Listed here are defect formation energy, density of states near the Fermi level and outward shift of the neighbours for 11 point defects in crystals that contain silicon. They were obtained from calculations with the unnamed code at the r2SCAN level.

```
crystal,crystal structure,defect,defect formation energy (eV),DOS within 0.4 eV of the Fermi level (states/eV per atom),mean outward shift of neighbours (Å)
SiGe2C,P3m1,"Ge vacancy (next to 3 Ge and 1 Si), cell of 31 atoms",-0.4,0.136,-0.41
Co2NiSi6,I4/mmm,"Ni vacancy, cell of 35 atoms",2.6,0.253,-0.06
Pt2SiGe,Pmc2_1,"Si-on-Ge antisite, cell of 32 atoms",-0.5,0.249,-0.05
Zr2HfTiSi4,Pm,"Ti-on-Zr antisite (site 2 of 2), cell of 32 atoms",0.4,0.321,-0.05
TiVSi2Ge2,F222,"V vacancy, cell of 35 atoms",2.8,0.381,-0.04
ZrSi2,Fddd,"Zr vacancy, cell of 35 atoms",3.2,0.373,-0.02
CoSi2,fluorite,"Co vacancy, cell of 23 atoms",2.5,0.319,-0.01
Mo3Si5Ge,Fmm2,"Si vacancy (next to 3 Ge, 5 Mo and 2 Si), cell of 26 atoms",2.7,0.383,0.01
Nb3WSi8,Immm,"Nb vacancy (site 2 of 2), cell of 35 atoms",5.2,0.369,0.01
Pt8Si5Ge3,Cm,"Pt-on-Ge antisite (site 2 of 3), cell of 32 atoms",0.5,0.237,0.03
Si2Pb3C,I-4m2,"Pb-on-Si antisite, cell of 30 atoms",0.2,0.223,0.21
```

The Nb vacancy in Nb3WSi8 has the highest defect formation energy in this set (5.2 eV). The lowest value is that of the Si-on-Ge antisite in Pt2SiGe (-0.5 eV). In general, the density of states near the Fermi level is higher where the defect formation energy is higher. The relation is a tendency, not a rule. The tendency does not hold for the Nb vacancy in Nb3WSi8 compared with the Si vacancy in Mo3Si5Ge. With a higher defect formation energy (5.2 eV, against 2.7 eV for the Si vacancy in Mo3Si5Ge), the Nb vacancy in Nb3WSi8 has a lower density of states near the Fermi level, 0.369 states/eV per atom against 0.383 states/eV per atom.

All defects are treated as neutral, with energies for atoms exchanged with the pure elements.